On the mean nearest-neighbour distance and density of states near the Fermi level of crystals of two elements

The table lists mean nearest-neighbour distance and density of states near the Fermi level for 6 crystals of two elements, calculated with PBEsol in the unnamed code. The column of mean atomic mass needs no calculation, since the formula fixes it.

| crystal | structure | mean nearest-neighbour distance (Å) | mean atomic mass (u) | DOS within 0.2 eV of the Fermi level (states/eV per atom) |
|---|---|---|---|---|
| ZrHf | Cm | 3.1030 | 134.86 | 0.91 |
| GaIn | C2/m | 2.9608 | 92.27 | 0.41 |
| Hf3Sb2 | R-3m | 2.9451 | 155.80 | 0.71 |
| CuIr | C2/m | 2.4434 | 127.88 | 1.28 |
| MoH | P4_2/mmc | 1.8186 | 48.48 | 0.54 |
| GeC | Iba2 | 1.7505 | 42.32 | 0.03 |

CuIr shows the highest density of states near the Fermi level here (1.28 states/eV per atom), while GeC shows the lowest (0.03 states/eV per atom). Crystals whose density of states near the Fermi level is higher tend to have a higher mean atomic mass as well. This does not hold for CuIr and Hf3Sb2. Although CuIr has the higher density of states near the Fermi level (1.28 states/eV per atom against 0.71 states/eV per atom), its mean atomic mass of 127.88 u is lower than the 155.80 u of Hf3Sb2.